# Table of band gap, lattice parameter a and basal-plane lattice thermal conductivity at 300 K: crystals of space group R3m

For 6 crystals of space group R3m, the band gap, lattice parameter a and basal-plane lattice thermal conductivity at 300 K were calculated with PBEsol using GPAW, and the table gives the results. Unlike the other columns, the mean atomic mass follows directly from the formula.

```
crystal	band gap (eV)	a (Å)	mean atomic mass (u)	basal-plane lattice thermal conductivity at 300 K (W/(m K))
GeSe	0.265	3.9153	75.80	4
ZnBeSe2	2.239	3.8095	58.08	25
AlBAs2	0.338	3.6777	46.91	61
AlBP2	0.343	3.5074	24.93	62
AlBAsN	0.154	3.2516	31.68	163
B2SbAs	0.608	3.5371	54.58	343
```

In most pairs, the crystal with the higher basal-plane lattice thermal conductivity at 300 K has the smaller lattice parameter a. Compare B2SbAs with AlBP2: the basal-plane lattice thermal conductivity at 300 K is 343 W/(m K) against 62 W/(m K), while the lattice parameter a is 3.5371 Å against 3.5074 Å, so B2SbAs has the larger lattice parameter a despite the higher basal-plane lattice thermal conductivity at 300 K.